**Mean nearest-neighbour distance, band gap, lattice parameter c and formation energy of crystals of space group Cmmm that contain bromine**

The numbers below are calculated, not measured. They give mean nearest-neighbour distance, band gap, lattice parameter c and formation energy for 7 crystals of space group Cmmm that contain bromine, from PBEsol runs in Quantum ESPRESSO 7.5.

| crystal | mean nearest-neighbour distance (Å) | band gap (eV) | c (Å) | formation energy (eV/atom) |
|---|---|---|---|---|
| YTlBr4 | 2.83 | 2.762 | 4.2255 | -1.64 |
| Cs2Pb2BrCl5 | 2.99 | 1.891 | 5.5970 | -1.53 |
| InTl2Br3 | 3.37 | 1.097 | 3.8983 | -0.83 |
| K2PtI2Br2 | 2.74 | 1.019 | 4.4756 | -1.15 |
| FeCuBr4 | 2.48 | 0.000 | 3.6372 | -0.50 |
| CrCoBr4 | 2.52 | 0.000 | 3.7847 | -0.56 |
| TlBiBr4 | 2.90 | 1.093 | 4.2984 | -0.87 |

The lattice parameter c ranges from 3.6372 Å for FeCuBr4 to 5.5970 Å for Cs2Pb2BrCl5. If you sort by formation energy, the lattice parameter c mostly drops as you go. A higher formation energy tends to mean a smaller lattice parameter c. It doesn't hold for every pair. K2PtI2Br2 has a formation energy of -1.15 eV/atom and YTlBr4 one of -1.64 eV/atom. Still, the lattice parameter c of K2PtI2Br2 (4.4756 Å) is larger than that of YTlBr4 (4.2255 Å).